Crystals of space group C222, calculated density and formation energy

Below are density and formation energy of 10 crystals of space group C222. All values were calculated in VASP 6.6.1 with PBEsol.

| crystal | density (g/cm³) | formation energy (eV/atom) |
|---|---|---|
| Zr2HfVO8 | 5.66 | -3.22 |
| TiNb2Si6 | 5.23 | -0.67 |
| ZrMo3Si8 | 5.98 | -0.51 |
| ZnCdHgSe3 | 6.45 | -0.46 |
| W2MoSi6 | 8.77 | -0.45 |
| Ge2BiSb3Se8 | 6.21 | -0.19 |
| Hg3Te2Se | 7.93 | -0.16 |
| In8CdPd | 7.70 | -0.08 |
| In8CdNi | 7.60 | 0.00 |
| Fe5Ni3 | 8.65 | 0.03 |

A higher formation energy tends to go with a higher density, with some exceptions. The trend does not hold for In8CdNi and W2MoSi6. In8CdNi has the higher formation energy, 0.00 eV/atom against -0.45 eV/atom, but its density is lower, 7.60 g/cm³ against 8.77 g/cm³. The density ranges from 5.23 g/cm³ for TiNb2Si6 to 8.77 g/cm³ for W2MoSi6.